Point defects in crystals that contain cobalt compared by density of states near the Fermi level, maximum shift of a host atom and outward shift of the neighbours

Here are 10 point defects in crystals that contain cobalt with their density of states near the Fermi level, maximum shift of a host atom and outward shift of the neighbours. Every value comes from an r2SCAN calculation in the unnamed code.

| crystal | crystal structure | defect | DOS within 0.4 eV of the Fermi level (states/eV per atom) | max. shift of a host atom (Å) | mean outward shift of neighbours (Å) |
|---|---|---|---|---|---|
| Al6CoNiCu2 | P3m1 | Al vacancy (next to 3 Cu and 3 Ni), cell of 29 atoms | 0.28 | 0.07 | -0.063 |
| TaNbCo6 | P-6m2 | Co vacancy (site 2 of 2), cell of 23 atoms | 0.96 | 0.09 | -0.012 |
| Al4CoIr2 | R-3m | Al vacancy (11-fold site), cell of 27 atoms | 0.53 | 0.09 | -0.009 |
| TiCo6Mo | P-6m2 | Co vacancy (site 1 of 2), cell of 23 atoms | 1.01 | 0.10 | -0.013 |
| TaCo2 | R-3m | Ta-on-Co antisite (site 1 of 2), +1% biaxial strain in the (111) plane, cell of 24 atoms | 1.24 | 0.11 | 0.029 |
| Co3NiSi4 | R3 | Si vacancy (next to 6 Co, 1 Ni and 6 Si), cell of 31 atoms | 0.32 | 0.12 | -0.013 |
| Sc4Co7Ge6 | Im-3m | Sc vacancy, cell of 33 atoms | 0.65 | 0.12 | -0.068 |
| ZrCo2Si2 | I4/mmm | Co vacancy, cell of 24 atoms | 0.50 | 0.22 | -0.217 |
| VCo4Ni3Si4 | Pm | Si-on-Ni antisite (site 3 of 3), cell of 24 atoms | 0.72 | 0.27 | 0.002 |
| Hf3NbCo8 | R3m | Co-on-Hf antisite (next to 12 Co, 3 Hf and 1 Nb), cell of 36 atoms | 0.94 | 0.33 | -0.054 |

The Co-on-Hf antisite in Hf3NbCo8 has the largest maximum shift of a host atom in the table, 0.33 Å, while the Al vacancy in Al6CoNiCu2 has the smallest, 0.07 Å. Sorting by outward shift of the neighbours does not put the maximum shift of a host atom in any recognisable order.